We compute the melting point, volume per atom and density of states near the Fermi level of 7 crystals of space group Pnma with PBEsol, using VASP, and collect the results in the table below. A machine-learned potential gave a first melting point, which was then corrected to PBEsol.

| crystal | melting point (K) | volume per atom (Å³) | DOS within 0.2 eV of the Fermi level (states/eV per atom) |
|---|---|---|---|
| AuSn | 587.3 | 21.35 | 0.42 |
| GaAu | 637.4 | 17.37 | 0.23 |
| AlAu | 869.0 | 17.01 | 0.24 |
| AlNi | 1276.0 | 11.95 | 0.37 |
| YNi | 1348.2 | 19.32 | 0.74 |
| ZrNi | 1503.6 | 16.16 | 0.74 |
| YPt | 1914.6 | 21.37 | 0.57 |

A higher melting point mostly goes with a higher density of states near the Fermi level in this set. AlAu and AuSn illustrate a departure: the melting point is 869.0 K for AlAu and 587.3 K for AuSn, but the density of states near the Fermi level of AlAu (0.24 states/eV per atom) is lower than that of AuSn (0.42 states/eV per atom). We split the table into the 3 crystals that contain gold and the others. Their mean density of states near the Fermi level is 0.30 states/eV per atom and 0.60 states/eV per atom, respectively.